Volume per atom, maximum atomic spin moment and density of crystals of three elements

Here we look at 11 crystals of three elements. For each of them the table gives the volume per atom, maximum atomic spin moment and density, calculated with PBEsol in VASP.

<table>
<tr><th>crystal</th><th>structure</th><th>volume per atom (Å³)</th><th>max. spin moment of an atom (μB)</th><th>density (g/cm³)</th></tr>
<tr><td>MnTlF3</td><td>cubic perovskite</td><td>14.897</td><td>4.5</td><td>7.052</td></tr>
<tr><td>MnWO4</td><td>P2/c</td><td>11.224</td><td>4.3</td><td>7.465</td></tr>
<tr><td>CrGe2S3</td><td>Immm</td><td>17.712</td><td>3.5</td><td>4.585</td></tr>
<tr><td>Mn2AlAu</td><td>P4/mmm</td><td>14.508</td><td>3.3</td><td>9.552</td></tr>
<tr><td>TiMnO4</td><td>Cmmm</td><td>9.756</td><td>2.7</td><td>4.732</td></tr>
<tr><td>Fe2CoNi2</td><td>P4/n</td><td>10.818</td><td>2.6</td><td>8.841</td></tr>
<tr><td>FePdSn2</td><td>P6/mmm</td><td>18.758</td><td>2.0</td><td>8.846</td></tr>
<tr><td>TaCoCu</td><td>Cmcm</td><td>12.722</td><td>0.7</td><td>13.201</td></tr>
<tr><td>Li4MoO4</td><td>I4/m</td><td>10.241</td><td>0.4</td><td>3.382</td></tr>
<tr><td>CrWS6</td><td>P4/nmm</td><td>27.251</td><td>0.3</td><td>3.261</td></tr>
<tr><td>TiCo8Mo3</td><td>P3m1</td><td>11.582</td><td>0.3</td><td>9.644</td></tr>
</table>

The mean maximum atomic spin moment is 3.7 μB for the 4 crystals that contain manganese, and 1.4 μB for those that do not. No clear connection between the maximum atomic spin moment and the density can be seen among the crystals listed.